## Point defects in crystals that contain phosphorus: defect formation energy and maximum gap near the Fermi level

The table lists the defect formation energy and maximum gap near the Fermi level of 11 point defects in crystals that contain phosphorus. All values were calculated with PBE in VASP 6.6.1.

\begin{tabular}{lrrrr}
\hline
crystal & crystal structure & defect & defect formation energy (eV) & max. gap near the Fermi level (eV) \\
\hline
GaInAsP & C222 & P-on-As antisite, −2.4\% biaxial strain in the (110) plane, cell of 32 atoms & -0.13 & 0.289 \\
Al4SbAs2P & Pm & As-on-P antisite, cell of 32 atoms & 0.15 & 0.761 \\
Al2GaIn3P6 & P-4m2 & In-on-Al antisite, cell of 24 atoms & 0.81 & 1.203 \\
Li3PSe2S2 & P-42\_1m & S vacancy, cell of 31 atoms & 1.19 & 1.960 \\
K4ZnP2 & R-3m & K vacancy (10-fold site), cell of 27 atoms & 1.58 & 0.958 \\
Al3PN2 & Imm2 & P vacancy, cell of 29 atoms & 2.11 & 0.368 \\
AlGa3P4 & P-4m2 & P-on-Ga antisite (site 2 of 2), cell of 32 atoms & 2.60 & 0.426 \\
Al4SbAsP2 & Cm & Al interstitial, cell of 33 atoms & 2.75 & 0.576 \\
AlGa2P3 & P3m1 & P vacancy (site 4 of 6), cell of 35 atoms & 3.31 & 0.640 \\
Al2GaIn2P5 & Cm & P vacancy (next to 2 Al and 2 Ga), cell of 29 atoms & 3.75 & 0.561 \\
Al3GaAsP3 & Pmm2 & P vacancy (site 3 of 3), cell of 31 atoms & 3.85 & 0.990 \\
\hline
\end{tabular}

No clear trend links the maximum gap near the Fermi level to the defect formation energy here. Of all crystals listed, the P vacancy in Al3GaAsP3 has the highest defect formation energy (3.85 eV). The P-on-As antisite in GaInAsP has the lowest defect formation energy (-0.13 eV). Averaged over the 8 crystals that contain aluminium, the defect formation energy is 2.42 eV. Averaged over the rest, it is 0.88 eV. The defects considered here carry no charge. Atoms removed or added are exchanged with the pure elements.